# Notes on density and mean nearest-neighbour distance of crystals of space group P-3m1

I used VASP 6.6.1 with PBE+D3(BJ) to calculate the density and mean nearest-neighbour distance of the 10 crystals of space group P-3m1 in this table.

```
crystal,density (g/cm³),mean nearest-neighbour distance (Å)
AlB2P3,2.587,2.01
LiTi3S6,3.389,2.42
AsSe,5.806,2.64
VReS4,6.173,2.36
Sn3Te2Se4,6.310,2.82
In2Te3,6.696,2.95
TaNbO4,7.444,2.08
Ta4MoS8,7.992,2.46
CuAg5Sn6,8.291,2.76
Cd2Au2O5,9.884,2.26
```

Set side by side, the mean nearest-neighbour distances and densities of these crystals show no clear pattern. I get the largest mean nearest-neighbour distance for In2Te3, at 2.95 Å, and the smallest mean nearest-neighbour distance for AlB2P3, at 2.01 Å.